## Calculated gap between filled and empty levels and maximum atomic spin moment of silicon-doped crystals that contain oxygen

Each row of the table is one of 13 silicon-doped crystals that contain oxygen. The columns give gap between filled and empty levels and maximum atomic spin moment, calculated with PBE and the program VASP.

\begin{tabular}{lrrrr}
\hline
crystal & crystal structure & defect & gap between filled and empty levels (eV) & max. spin moment of an atom (μB) \\
\hline
BiFeO3 & R3c & Si-doped, cell of 30 atoms & 0.06 & 3.8 \\
VCr2AlO6 & R3 & Si-doped, cell of 40 atoms & 0.00 & 2.9 \\
Al2O3 & R-3 & Si-doped, cell of 40 atoms & 0.00 & 0.3 \\
CsBe2BO3F2 & R32 & Si-doped, cell of 36 atoms & 1.74 & 0.2 \\
Zr3Hf3N4O6 & Cm & Si-doped, cell of 32 atoms & 0.00 & 0.1 \\
RbNa2BO3 & Pmmn & Si-doped, cell of 28 atoms & 0.81 & 0.1 \\
KAs4ClO6 & P6/mmm & Si-doped, cell of 36 atoms & 1.60 & 0.3 \\
NaNO3 & R32 & Si-doped, cell of 45 atoms & 0.00 & 0.2 \\
AlBO3 & R-3c & Si-doped, cell of 40 atoms & 0.95 & 0.3 \\
CaAs2O6 & P-31m & Si-doped, cell of 27 atoms & 0.00 & 0.1 \\
TaInO4 & Cmmm & Si-doped, +2\% biaxial strain in the (100) plane, cell of 24 atoms & 0.02 & 0.3 \\
Ti4Bi2O11 & C2/m & Si-doped, cell of 34 atoms & 0.85 & 0.3 \\
CrAl3O6 & R3 & Si-doped, cell of 40 atoms & 0.00 & 3.0 \\
\hline
\end{tabular}

Plotting the gap between filled and empty levels against the maximum atomic spin moment would give a scattered picture. In this table the two show no clear connection. Split the table into two groups. The 3 crystals that contain boron have a mean gap between filled and empty levels of 1.17 eV. The others have a mean of 0.25 eV.